Table of maximum atomic spin moment, maximum shift of a host atom, outward shift of the neighbours and density of states near the Fermi level for point defects in crystals that contain manganese

For 13 point defects in crystals that contain manganese, the table gives the maximum atomic spin moment, maximum shift of a host atom, outward shift of the neighbours and density of states near the Fermi level. The values come from calculations with PBEsol, carried out in Quantum ESPRESSO.

```
crystal     crystal structure                                                defect  max. spin moment of an atom (μB)  max. shift of a host atom (Å)  mean outward shift of neighbours (Å)  DOS within 0.4 eV of the Fermi level (states/eV per atom)
MnO2                   rutile                           O vacancy, cell of 23 atoms                              2.62                           0.15                                 0.082                                                      0.322
MgMn4O8                  R-3m            Mn vacancy (site 2 of 2), cell of 25 atoms                              2.21                           0.11                                 0.081                                                      0.374
MnIrSb           half-Heusler                          Ir vacancy, cell of 23 atoms                              3.52                           0.17                                -0.137                                                      0.480
MnGa                   P4/mmm                          Mn vacancy, cell of 31 atoms                              2.55                           0.04                                -0.019                                                      0.547
MnPd                   P4/mmm                          Mn vacancy, cell of 31 atoms                              3.75                           0.02                                -0.018                                                      0.573
Mn3Te2Se                P-3m1  Mn vacancy (next to 3 Se and 3 Te), cell of 23 atoms                              3.96                           0.07                                 0.030                                                      0.642
MnAu                CsCl type                   Mn-on-Au antisite, cell of 32 atoms                              3.77                           0.05                                -0.008                                                      0.669
SrMn2P2                 P-3m1                          Mn vacancy, cell of 29 atoms                              2.07                           0.12                                 0.077                                                      0.738
Mn6GaInC2               Fm-3m                          Ga vacancy, cell of 39 atoms                              1.86                           0.12                                 0.122                                                      0.867
MnTe                NiAs type                          Te vacancy, cell of 31 atoms                              3.76                           0.15                                 0.097                                                      0.897
LaMnSi                 P4/nmm                          La vacancy, cell of 23 atoms                              1.88                           0.14                                -0.040                                                      0.909
MnFeNi6                 Fm-3m                   Ni-on-Fe antisite, cell of 32 atoms                              3.07                           0.00                                -0.004                                                      0.970
MnFeCo3Ni3               R-3m                   Fe-on-Co antisite, cell of 32 atoms                              2.77                           0.03                                 0.010                                                      1.107
```

Within this set, knowing the outward shift of the neighbours of a crystal says little about its maximum shift of a host atom.